Density and band gap across crystals of space group R3m that contain selenium

Below are calculated density and band gap for 9 crystals of space group R3m that contain selenium. Method: PBE, program: unnamed code.

\begin{tabular}{lrr}
\hline
crystal & density (g/cm³) & band gap (eV) \\
\hline
Zn2SeS & 4.600 & 1.35 \\
MnZnSe2 & 4.683 & 0.21 \\
Cd5SeS4 & 4.779 & 0.68 \\
ScSb3Te2Se & 6.000 & 0.00 \\
In2Tl2CdAs4Se & 6.108 & 0.00 \\
ZnHgSeS & 6.221 & 0.00 \\
VAu3Se3S & 6.920 & 0.47 \\
NbAu3Se3S & 7.033 & 0.41 \\
TaAu3Se3S & 7.604 & 0.36 \\
\hline
\end{tabular}

The highest density belongs to TaAu3Se3S (7.604 g/cm³), the lowest to Zn2SeS (4.600 g/cm³). There is no clear trend linking band gap to density among these crystals. Look at Zn2SeS and MnZnSe2: density of 4.600 g/cm³ and 4.683 g/cm³, nearly equal, band gap of 1.35 eV and 0.21 eV, clearly not. Splitting the table: 3 crystals contain gold, and their mean density is 7.186 g/cm³, against 5.399 g/cm³ for the remaining ones.